### Calculated mean nearest-neighbour distance, band gap and maximum zone-centre phonon frequency without LO shift for crystals that contain nitrogen

The following table gives calculated mean nearest-neighbour distance, band gap and maximum zone-centre phonon frequency without LO shift for 9 crystals that contain nitrogen. The calculations used AM05 and were carried out with SIESTA 5.4.2. Measured band gaps are usually larger than those obtained with AM05.

```
crystal,structure,mean nearest-neighbour distance (Å),band gap (eV),"max. phonon at Γ, no LO shift (cm⁻¹)"
YAlN2,P4/mmm,2.281,0.418,608
ScInN2,R-3m,2.268,1.838,573
AlIn2SbN2,Imm2,2.175,0.000,669
GaCu3N,Pm-3m,2.127,0.000,531
TiNbMo2N4,Pmmm,2.126,0.000,605
MgSnN2,R3m,2.065,0.000,654
ZnSnN2,R3m,2.049,0.000,621
MgSiN2,R3m,1.793,1.449,1045
GaBN2,P3m1,1.659,3.396,1064
```

Across the table, the maximum zone-centre phonon frequency without LO shift mostly falls as the mean nearest-neighbour distance rises, though not in every case. One case that departs from this is YAlN2, whose mean nearest-neighbour distance of 2.281 Å exceeds the 2.127 Å of GaCu3N, while its maximum zone-centre phonon frequency without LO shift of 608 cm⁻¹ is higher than the 531 cm⁻¹ of GaCu3N. Values of the maximum zone-centre phonon frequency without LO shift lie between 531 cm⁻¹, for GaCu3N, and 1064 cm⁻¹, for GaBN2.